Survey of crystals that contain niobium with respect to maximum atomic spin moment and band gap on the k-point mesh

The table below lists the maximum atomic spin moment and band gap on the k-point mesh of 8 crystals that contain niobium, calculated with PBE+U in VASP. Gaps under 0.1 eV are given as zero. The mean atomic mass is obtained from the composition and does not depend on the calculations.

| crystal | structure | mean atomic mass (u) | max. spin moment of an atom (μB) | gap on the k-point mesh (eV) |
|---|---|---|---|---|
| NbMn2FeO6 | R3 | 35 | 4.59 | 1.84 |
| Ba3NbMnO7 | Aea2 | 56 | 3.93 | 0.00 |
| Mg2Nb2MnO8 | C2/c | 32 | 4.61 | 2.79 |
| TaNbCr2O8 | Amm2 | 42 | 2.93 | 1.45 |
| Nb4Co3O13 | R3m | 38 | 2.67 | 2.36 |
| NbCoO4 | C2/m | 36 | 0.00 | 1.58 |
| SrNb2Ni2O9 | Aea2 | 38 | 2.01 | 0.00 |
| Sr3Nb2VO9 | P-3m1 | 43 | 2.38 | 0.22 |

In general, the band gap on the k-point mesh is smaller where the mean atomic mass is higher, with some exceptions. One departure from the trend concerns TaNbCr2O8 and SrNb2Ni2O9. With a mean atomic mass of 42 u, TaNbCr2O8 lies above SrNb2Ni2O9 at 38 u, but its band gap on the k-point mesh, 1.45 eV, is larger than that of SrNb2Ni2O9, 0.00 eV.